# Computed electron affinity, surface energy and mean nearest-neighbour distance across films with (110) faces

Below are the calculated electron affinity, surface energy and mean nearest-neighbour distance of 7 films with (110) faces. All values were obtained with optB88-vdW in CP2K.

\begin{tabular}{lrrrrr}
\hline
crystal & crystal structure & film & electron affinity (eV) & surface energy (J/m²) & mean nearest-neighbour distance (Å) \\
\hline
CdO(110) & zinc blende & 7.3 Å & 5.317 & 0.935 & 2.1583 \\
PtI2(110) & P2\_1/c & 10.3 Å & 5.080 & 0.340 & 2.6636 \\
SnS2(110) & Pa-3 & 4.5 Å & 4.581 & 0.071 & 2.3386 \\
ZnSnAs2(110) & I-42d & 4.1 Å & 4.201 & 0.580 & 2.5236 \\
Ta2O5(110) & Cmmm & 3.7 Å & 4.131 & 0.796 & 1.8793 \\
SnS(110) & Pnma & 7.6 Å & 4.046 & 0.512 & 2.6078 \\
YIrC2(110) & Amm2 & 8.5 Å & 3.655 & 1.517 & 1.8138 \\
\hline
\end{tabular}

The highest surface energy in the table belongs to YIrC2(110), at 1.517 J/m². The lowest surface energy belongs to SnS2(110), at 0.071 J/m². Crystals with a larger mean nearest-neighbour distance tend to have a lower surface energy. The tendency does not hold for SnS(110) and SnS2(110). The mean nearest-neighbour distance of SnS(110) is larger, 2.6078 Å against 2.3386 Å, but its surface energy, 0.512 J/m², is higher than that of SnS2(110), 0.071 J/m². The mean surface energy is 0.388 J/m² among the 3 crystals that contain tin and 0.897 J/m² among the others.